The table below lists electron affinity, ionisation energy and mean nearest-neighbour distance for 13 films with (100) faces, all calculated with PBEsol in Quantum ESPRESSO.

| crystal | crystal structure | film | electron affinity (eV) | ionisation energy (eV) | mean nearest-neighbour distance (Å) |
|---|---|---|---|---|---|
| B3Sb2As(100) | Imm2 | 3.6 Å | 4.2 | 5.035 | 2.0535 |
| NbGaO4(100) | C2/m | 11.9 Å | 4.4 | 7.716 | 1.8902 |
| Sc2AlN3(100) | Cmc2_1 | 16.0 Å | 1.8 | 2.752 | 1.9652 |
| YVO4(100) | I4_1/amd | 10.7 Å | 4.5 | 7.316 | 1.7944 |
| CsCrCl3(100) | C2/m | 6.2 Å | 2.9 | 3.071 | 2.5873 |
| ZnCdO2(100) | Pmn2_1 | 5.1 Å | 4.8 | 5.807 | 1.9619 |
| MgZnCdO3(100) | Imm2 | 8.3 Å | 4.5 | 5.535 | 1.9700 |
| HgCdTe2(100) | Pmn2_1 | 9.2 Å | 4.0 | 5.221 | 2.7694 |
| YMnO3(100) | Pnma | 5.6 Å | 4.0 | 4.995 | 1.9413 |
| Sc2GeTe4(100) | I-4m2 | 8.7 Å | 4.2 | 4.708 | 2.7891 |
| YCrO3(100) | Pnma | 11.0 Å | 3.5 | 3.913 | 1.9852 |
| SiGeO4(100) | Pmn2_1 | 8.4 Å | 5.8 | 6.917 | 1.7530 |
| HfTiO4(100) | I-4m2 | 3.9 Å | 3.5 | 7.216 | 1.8909 |

The ionisation energy and the electron affinity mostly rise together in this table. Against the trend, HfTiO4(100) combines a higher ionisation energy than B3Sb2As(100) (7.216 eV versus 5.035 eV) with a smaller electron affinity (3.5 eV versus 4.2 eV).